**Band gaps for crystals of space group C2/m: calculated values**

Below, the band gaps are listed for 15 crystals of space group C2/m. These values were obtained from calculations with PBE+D3(BJ) in VASP. The mean atomic mass in the table was not calculated but follows from the formula of each crystal.

```
crystal      band gap (eV)  mean atomic mass (u)
SiO2                   6.1                 20.03
PbS                    0.3                119.63
H3C2                   4.7                  5.41
CdH4C4N2Cl2            2.5                 20.26
I                      0.0                126.90
Mg2C3                  1.7                 16.93
Sb                     0.0                121.76
HgC2S2N2               2.2                 45.25
HgH4C4N2Cl2            2.3                 27.04
Cs                     0.0                132.91
Hg                     0.0                200.59
NaI4                   0.0                106.12
MoS2                   0.0                 53.36
F                      2.8                 19.00
Na                     0.0                 22.99
```

The band gap and the mean atomic mass broadly run in opposite directions: the crystals with a larger band gap mostly have a lower mean atomic mass. Against this tendency, PbS has a larger band gap than Na (0.3 eV against 0.0 eV) and still a higher mean atomic mass (119.63 u against 22.99 u).